What the table holds is the mean nearest-neighbour distance and formation energy of 9 crystals of space group P3m1 that contain oxygen, and every value comes from a PBE+D3(BJ) calculation run in VASP.

| crystal | mean nearest-neighbour distance (Å) | formation energy (eV/atom) |
|---|---|---|
| NaLiNbO2 | 2.102 | −1.753 |
| LaAlO3 | 2.045 | −2.843 |
| YAlO3 | 1.963 | −3.093 |
| Ta2SeO3 | 2.178 | −1.826 |
| MgHg2SnO5 | 2.191 | −0.999 |
| ScAlO3 | 1.881 | −3.187 |
| Ta4Se7O | 2.516 | −0.934 |
| SrHg2SnO5 | 2.341 | −1.028 |
| GaCuO2 | 1.923 | −1.038 |

If we look down the formation energy column, Ta4Se7O has the highest formation energy, −0.934 eV/atom, while ScAlO3 has the lowest formation energy, −3.187 eV/atom. There's a trend here: go to a higher formation energy and the mean nearest-neighbour distance tends to be larger too. Take GaCuO2 and LaAlO3, though. The formation energy of GaCuO2 is higher, −1.038 eV/atom to −2.843 eV/atom, but its mean nearest-neighbour distance, at 1.923 Å, is smaller than the 2.045 Å of LaAlO3. The 3 crystals that contain aluminium have a mean formation energy of −3.041 eV/atom, and the rest a mean of −1.263 eV/atom.